### Computed volume per atom, density and formation energy of crystals of space group Pnma

The following table covers 14 crystals of space group Pnma and gives their volume per atom, density and formation energy as calculated with SevenNet-l3i5 in SevenNet.

| crystal | volume per atom (Å³) | density (g/cm³) | formation energy (eV/atom) |
|---|---|---|---|
| HfPdSi | 16.31 | 10.62 | -0.956 |
| HfTeO5 | 19.26 | 4.75 | -1.884 |
| HfNbP | 17.25 | 9.70 | -0.859 |
| MnAs | 14.35 | 7.51 | -0.295 |
| MnB | 8.55 | 6.39 | -0.300 |
| Al2SiO5 | 10.70 | 3.14 | -2.939 |
| PdSi | 15.14 | 7.38 | -0.542 |
| CdSnO3 | 12.69 | 7.30 | -1.403 |
| PtGe | 16.94 | 13.12 | -0.489 |
| GdScO3 | 12.80 | 6.49 | -3.512 |
| Co3B | 9.40 | 8.29 | -0.225 |
| CoSi | 11.60 | 6.23 | -0.552 |
| SrCaGe | 30.98 | 3.58 | -0.622 |
| Ti2O3 | 9.20 | 5.19 | -2.852 |

At 30.98 Å³, the volume per atom of SrCaGe is the largest in the set. MnB has the smallest, 8.55 Å³. In this set the volume per atom does not follow the density in any clear way. Density is the ratio of mean atomic mass to volume per atom. In units of u and Å³, this ratio times 1.6605 gives the density in g/cm³.